### Table of density and mean nearest-neighbour distance: crystals of space group P6_3/mmc

Listed here are the density and mean nearest-neighbour distance of 10 crystals of space group P6_3/mmc, as obtained from LDA calculations run in CP2K 2026.2. The mean atomic mass is given by the formula of each crystal and was not computed.

```
crystal  density (g/cm³)  mean atomic mass (u)  mean nearest-neighbour distance (Å)
MgO                 3.06                 20.15                                2.007
TiN                 4.81                 30.94                                1.993
Ti2SiC              4.59                 33.96                                2.224
Ti2InC              6.48                 55.64                                2.309
NaBiO2              5.92                 65.99                                2.177
Na3Bi               3.98                 69.49                                3.105
LaAgO2              6.18                 69.69                                2.106
Zr2Al               5.98                 69.81                                2.819
AlTlS2              6.23                 73.87                                2.589
LaBr2               5.28                 99.57                                3.000
```

There is a tendency for the mean atomic mass to be higher when the mean nearest-neighbour distance is larger. One exception is Ti2InC. Its mean nearest-neighbour distance is larger than that of LaAgO2 (2.309 Å against 2.106 Å), and still its mean atomic mass, at 55.64 u, is lower than that of LaAgO2, at 69.69 u. Of the crystals in the table, Na3Bi has the largest mean nearest-neighbour distance (3.105 Å) and TiN the smallest (1.993 Å). Densities calculated with LDA are usually slightly too high, because the volumes come out slightly smaller than measured.